Calculated volume per atom and density for 10 crystals of space group C2 that contain germanium are tabulated here. Method: PET-OMAD-S, program: UPET. Mean atomic mass comes from the formula alone, not from the calculations.

```
crystal     volume per atom (Å³)  density (g/cm³)  mean atomic mass (u)
ZrSi3Ge2N8                  11.0             4.68                    31
TiGe2O6                     15.3             3.49                    32
ZrSi2Ge3N8                  11.2             5.05                    34
Ti4Si7Ge                    14.0             4.55                    38
TiVSi3Ge                    13.5             5.22                    43
TiNbSi3Ge                   14.5             5.68                    50
HfTiSi3Ge                   15.3             6.95                    64
TiTaSi3Ge                   14.5             7.37                    64
Ta2SiGe3                    15.4            10.90                   101
ScTaGe3Pb                   18.4             9.78                   108
```

As a rule, though not without exceptions, a crystal with a higher mean atomic mass also has a larger volume per atom. Not every pair follows this. For TiVSi3Ge the mean atomic mass is 43 u, for TiGe2O6 it is 32 u, yet the volume per atom of TiVSi3Ge, at 13.5 Å³, is smaller than the 15.3 Å³ of TiGe2O6.

The volume per atom spans 11.0 Å³ (ZrSi3Ge2N8) to 18.4 Å³ (ScTaGe3Pb). The mean volume per atom is 16.1 Å³ among the 3 crystals that contain tantalum and 13.5 Å³ among the rest.